Comparing maximum shift of a host atom, defect formation energy and outward shift of the neighbours across point defects in crystals that contain zirconium

This table gives calculated maximum shift of a host atom, defect formation energy and outward shift of the neighbours for 10 point defects in crystals that contain zirconium. All values come from PET-OMAD-S calculations that we run in UPET 0.3.1.

```
crystal	crystal structure	defect	max. shift of a host atom (Å)	defect formation energy (eV)	mean outward shift of neighbours (Å)
ZrTi2	P6/mmm	Ti-on-Zr antisite, cell of 36 atoms	0.044	-0.034	-0.039
ZrAl2	P6_3/mmc	Zr vacancy, cell of 35 atoms	0.091	1.414	0.004
Zr3CN2	I4/mmm	N-on-C antisite, cell of 30 atoms	0.016	-1.910	0.010
Zr3HfCN3	Pmmm	N-on-C antisite, cell of 32 atoms	0.016	-1.765	0.013
ZrHfTiN3	P3m1	Zr-on-Hf antisite, cell of 24 atoms	0.033	0.022	0.032
ZrAl3	I4/mmm	Zr-on-Al antisite (site 1 of 3), cell of 40 atoms	0.080	3.558	0.040
ZrN	NiAs type	N vacancy, +0.8% biaxial strain in the (0001) plane, cell of 35 atoms	0.065	-0.651	0.053
ZrHfTi2N4	C2/m	N vacancy (next to 2 Hf, 3 Ti and 1 Zr), cell of 31 atoms	0.090	3.070	0.054
ZrHfC2	Pmmn	C vacancy (next to 2 Hf and 4 Zr), cell of 31 atoms	0.097	1.343	0.089
Zr2CS	P6_3/mmc	Zr-on-C antisite, cell of 32 atoms	0.394	9.027	0.193
```

The highest defect formation energy we find is that of the Zr-on-C antisite in Zr2CS, 9.027 eV, and the lowest defect formation energy is that of the N-on-C antisite in Zr3CN2, −1.910 eV. As a rule, the table shows a larger maximum shift of a host atom for crystals whose defect formation energy is higher. The Zr-on-Al antisite in ZrAl3 does not follow this trend. Its defect formation energy is higher than that of the C vacancy in ZrHfC2 (3.558 eV against 1.343 eV), but its maximum shift of a host atom is smaller (0.080 Å against 0.097 Å). Taking the 5 crystals that contain nitrogen as one group, we obtain a mean defect formation energy of −0.247 eV. The other crystals give 3.062 eV.

These energies describe neutral defects, with atoms exchanged with the pure elements.